Below are 9 crystals that contain gallium with their formation energy, effective hole mass, minimum direct gap and mean nearest-neighbour distance. All values come from r2SCAN calculations run in VASP.

```
crystal            formation energy (eV/atom)  hole mass (mₑ)  minimum direct gap (eV)  mean nearest-neighbour distance (Å)
Al3GaOs2 (C2)                           -0.55            0.19                      1.1                                 2.58
AlGa3In2As6 (Cm)                        -0.44            0.14                      0.7                                 2.48
ScAl2GaN4 (P2/m)                        -1.29            0.54                      2.3                                 2.06
GaCuSeS (Pmm2)                          -0.63            0.28                      0.5                                 2.32
AlGa3Sb4 (P3m1)                         -0.22            0.10                      0.4                                 2.66
AlGa3Sb3P (Pmm2)                        -0.28            0.11                      0.5                                 2.56
Ga4InP5 (I-4m2)                         -0.47            0.23                      1.7                                 2.38
YSc2GaN4 (P4/mmm)                       -1.57            0.37                      0.7                                 2.13
AlGaIn6S8 (Amm2)                        -0.71            0.57                      1.1                                 2.48
```

- The effective hole mass mostly runs against the formation energy. A crystal whose formation energy is higher usually has a smaller effective hole mass.
- Compare AlGaIn6S8 and YSc2GaN4: the formation energy of AlGaIn6S8 is higher (-0.71 eV/atom against -1.57 eV/atom), while its effective hole mass of 0.57 mₑ is larger than the 0.37 mₑ of YSc2GaN4.
- Of all entries, AlGa3Sb4 reaches the highest formation energy with -0.22 eV/atom, while YSc2GaN4 stays at -1.57 eV/atom, the lowest value listed.